Screening of crystals that contain silicon: density and effective hole mass

The table below lists the density and effective hole mass of 11 crystals that contain silicon, calculated with PBEsol in GPAW 26.7.0. It should be kept in mind that such calculations do not show whether every one of these crystals can be synthesised. Some are known only on paper.

```
crystal         structure  density (g/cm³)  hole mass (mₑ)
Si3Ge                Pmm2             3.14             0.2
Si5Ge                P2/m             2.87             0.2
Cu2HgSiS4           I-42m             5.30             0.3
Zn4SiS6                Cc             3.79             0.6
SiGe5N8              R-3m             6.13             0.8
Ti4PdPt3Si2Sn2       Cmm2             9.08             0.8
HfSi7C8              P3m1             4.44             0.8
Si3N4              P6_3/m             3.15             1.0
ZrSi3Ge2N8             Pm             4.20             1.3
K2CdSiS4            I-42m             2.64             1.5
Zn3CdSi2Ge2O12         P1             6.40             2.3
```

No consistent tendency in the effective hole mass can be read from the density for this set of crystals. Of all entries, Ti4PdPt3Si2Sn2 has the highest density and K2CdSiS4 the lowest density, at 9.08 g/cm³ and 2.64 g/cm³ respectively.